**Surface energy and mean nearest-neighbour distance of films that contain mercury**

We calculated the surface energy and mean nearest-neighbour distance of 10 films that contain mercury with PET-OMAD-S, running the calculations in UPET. The table gathers the results.

```
crystal	crystal structure	film	surface energy (J/m²)	mean nearest-neighbour distance (Å)
HgSn3(0001)	P6_3/mmc	8.2 Å	0.32	3.187
KHg2(110)	Imma	10.8 Å	0.31	3.142
Li3Hg(110)	Fm-3m	4.6 Å	0.55	2.796
Mg2CdHgTe4(11-20)	P3m1	11.4 Å	0.25	2.759
Hg6Te5Se(010)	Cm	20.5 Å	0.15	2.734
CdHg4Te4Se(11-20)	R3m	9.1 Å	0.16	2.718
MgZnHgTe3(100)	Imm2	11.2 Å	0.26	2.690
CdHgTeS(11-20)	R3m	4.5 Å	0.16	2.536
HgGeSe2(100)	Pmn2_1	7.8 Å	0.35	2.431
Zn2HgSe3(100)	Imm2	8.2 Å	0.30	2.429
```

It is worth checking whether mean nearest-neighbour distance and surface energy are related. In this table they show no clear connection.